### Crystals of three elements: density of states near the Fermi level and maximum atomic spin moment

We calculated the density of states near the Fermi level and maximum atomic spin moment of 9 crystals of three elements. The method was revPBE, and the program was SIESTA. Structural relaxation was done separately, using PBE. The mean atomic mass is derived from the formula of each crystal. It is not an output of the calculations.

| crystal | DOS within 0.2 eV of the Fermi level (states/eV per atom) | mean atomic mass (u) | max. spin moment of an atom (μB) |
|---|---|---|---|
| AlCo2Cu (P4/mmm) | 1.3 | 52 | 0.69 |
| Co3Ni2Pt3 (R3m) | 1.2 | 110 | 1.95 |
| Fe3Co2Ni (Cmmm) | 1.0 | 57 | 2.83 |
| Fe3Co2Pd (Cmmm) | 0.9 | 65 | 2.99 |
| Fe3Co2Pt (Cmmm) | 0.9 | 80 | 2.93 |
| TiTaO4 (I-4m2) | 0.7 | 49 | 0.69 |
| TiNbO4 (I-4m2) | 0.6 | 34 | 0.49 |
| NbMnP2 (P-3m1) | 0.6 | 52 | 2.14 |
| HfVO4 (Cmmm) | 0.5 | 49 | 1.03 |

The maximum atomic spin moment of Fe3Co2Pd is the largest in this set, at 2.99 μB. At the other end, TiNbO4 has a maximum atomic spin moment of 0.49 μB. Sorting by mean atomic mass roughly sorts the crystals by maximum atomic spin moment as well. Where the mean atomic mass is higher, the maximum atomic spin moment is usually larger.

An example against the trend is Co3Ni2Pt3. Its mean atomic mass of 110 u exceeds the 57 u of Fe3Co2Ni. Its maximum atomic spin moment of 1.95 μB is nonetheless smaller than that of Fe3Co2Ni, which is 2.83 μB. Consider Fe3Co2Ni 2.83 μB, Fe3Co2Pd 2.99 μB, Fe3Co2Pt 2.93 μB. Here one element is replaced by the next one down its group, but the maximum atomic spin moment does not follow a single trend.